Here are density of states near the Fermi level and minimum optical phonon frequency for 16 crystals of three elements. None of these are measured. They were calculated with rVV10 in VASP 6.6.1. The mean atomic mass does not depend on the method. It follows from the formula.

```
crystal,mean atomic mass (u),DOS within 0.2 eV of the Fermi level (states/eV per atom),min. optical phonon at Γ (cm⁻¹)
Ga2CCl2 (P-3m1),44,0.1,54
CdGeSe2 (P4/mmm),86,0.1,-100
Sb2As2S3 (R-3m),70,0.2,-82
CdPbSe2 (P4/mmm),119,0.2,26
PtSnSe4 (P-3m1),105,0.2,27
Hf3Te5Se (R3),139,0.2,53
Ti2CCl2 (P-3m1),36,0.3,141
Ga4BiSb3 (I4mm),107,0.4,43
TaWS4 (P-6m2),82,0.4,19
Ga2Te2Se (R-3m),95,0.4,-85
PtMoS4 (P-6m2),70,0.5,22
PtSnTe4 (P-3m1),137,0.5,32
Ti3Te5Se (R3),96,0.5,85
Tl4BiSb3 (I4/mmm),174,0.5,-82
NbSnS4 (P-6m2),57,0.6,-62
TaSbS4 (P-6m2),72,0.6,20
```

Density of states near the Fermi level does not tell us much about minimum optical phonon frequency here. There is no clear pattern.

Look for negative values in the phonon table. Each one is an imaginary frequency. Where one appears, the structure is not stable in this form.